## Table of maximum gap near the Fermi level and distance to the site's neighbours for point defects in crystals that contain boron

This entry covers 11 point defects in crystals that contain boron. Their maximum gap near the Fermi level and distance to the site's neighbours were calculated with PBE, using GPAW.

```
crystal	crystal structure	defect	max. gap near the Fermi level (eV)	mean distance to neighbours (Å)
BAs	zinc blende	C-doped, cell of 54 atoms	0.64	2.089
B4PN3	Cm	Si-doped, cell of 32 atoms	0.69	1.913
B2SbAs	P-4m2	Sn-doped, cell of 32 atoms	0.81	2.283
BP	I-4m2	Si-doped, +1.6% biaxial strain in the (001) plane, cell of 32 atoms	0.84	2.037
Al2B3As5	C2	11.1% Ge	0.85	2.453
AlGaBAs3	C222_1	Si-doped, cell of 24 atoms	0.88	2.388
B6P	R-3m	S-doped, cell of 28 atoms	1.21	1.888
AgBS2	I-42d	12.5% Pb	1.31	2.761
Mg3B2S6	Pnnm	8.33% Sb	1.51	2.736
B6As	R-3m	4.17% C	2.46	1.793
BN	wurtzite	C-doped, cell of 36 atoms	4.74	1.585
```

The maximum gap near the Fermi level is largest for C-doped BN, with 4.74 eV. It is smallest for C-doped BAs, with 0.64 eV. Knowing the maximum gap near the Fermi level of a crystal in this table says little about its distance to the site's neighbours.